The elastic constant C44 and elastic constant C33 in this table rest on calculations with PET-OMat-S in UPET and cover 19 crystals of space group P-6m2. The calculations do not produce the mean atomic mass. The formula alone determines it.

| crystal | C44 (GPa) | C33 (GPa) | mean atomic mass (u) |
|---|---|---|---|
| Hf4AlGeC2 | 104.68 | 253 | 105 |
| TiCo6Si3Ge3 | 103.47 | 455 | 54 |
| Y2MnFeO6 | 90.44 | 231 | 38 |
| TiTaCo6 | 77.89 | 357 | 73 |
| LuGaIn2O6 | 64.32 | 219 | 57 |
| V3Mn3SnPb | 57.99 | 234 | 80 |
| ScCrInC | 53.83 | 189 | 56 |
| ScTaMn4 | 45.06 | 237 | 74 |
| Ta3GeS4O | 42.04 | 208 | 84 |
| Mn6GaBi | 39.80 | 180 | 76 |
| InPd4 | 38.76 | 229 | 108 |
| Al6CuRu | 32.64 | 215 | 41 |
| CoCu2Sn | 25.41 | 141 | 76 |
| SrAlSn | 21.75 | 63 | 78 |
| Na2LiCuS2 | 17.10 | 40 | 30 |
| KMoAsCl2 | 16.87 | 73 | 56 |
| Eu3BiP | 9.05 | 57 | 139 |
| BaLu2Zr | 2.75 | 56 | 145 |
| Ga6CuPt | 0.08 | 92 | 85 |

A higher elastic constant C44 generally goes along with a higher elastic constant C33 in this table, although the trend is not strict. ScCrInC runs against this trend. Its elastic constant C44 is higher than that of InPd4 (53.83 GPa against 38.76 GPa), yet its elastic constant C33 is lower (189 GPa against 229 GPa). TiCo6Si3Ge3 shows the highest elastic constant C33 in the table, at 455 GPa, while Na2LiCuS2 shows the lowest elastic constant C33, at 40 GPa.